## Results for crystals of four elements: mean nearest-neighbour distance, transverse speed of sound and Poisson's ratio

We calculated the mean nearest-neighbour distance, transverse speed of sound and Poisson's ratio of 11 crystals of four elements with SevenNet-l3i5, using SevenNet 0.13.0, and collected the results in this table.

| crystal | mean nearest-neighbour distance (Å) | transverse speed of sound (km/s) | Poisson's ratio |
|---|---|---|---|
| CsRbSnCl6 (F-43m) | 2.7568 | 1.19 | 0.298 |
| Ti2TaNbAl12 (Pmmm) | 2.7183 | 2.81 | 0.369 |
| Cd2Si2Sb3As (C2) | 2.5615 | 1.66 | 0.354 |
| Zn2CdHg3S6 (P3m1) | 2.4761 | 1.67 | 0.365 |
| Al3Ga3As2P4 (Cm) | 2.3911 | 3.20 | 0.286 |
| HfVSiC (R3m) | 2.2436 | 2.99 | 0.334 |
| Ti5In2CoN2 (I4/mmm) | 2.2256 | 2.75 | 0.343 |
| Ca2TiVO6 (P4/mmm) | 2.0909 | 4.24 | 0.319 |
| MgZnCd4O6 (Cm) | 2.0749 | 2.11 | 0.385 |
| Li2NbSbO6 (R-3) | 2.0058 | 4.21 | 0.247 |
| Mg2SiGeO6 (Cc) | 1.7573 | 3.87 | 0.271 |

Crystals with a higher transverse speed of sound tend to have a smaller mean nearest-neighbour distance. Al3Ga3As2P4 doesn't follow this tendency: its transverse speed of sound is higher than that of MgZnCd4O6 (3.20 km/s against 2.11 km/s), yet its mean nearest-neighbour distance is larger (2.3911 Å against 2.0749 Å). CsRbSnCl6 comes out on top for mean nearest-neighbour distance with 2.7568 Å, while Mg2SiGeO6 sits at the bottom with 1.7573 Å. Not all of these crystals are necessarily possible to make. Calculations of this kind can't tell, and some of them exist only on paper.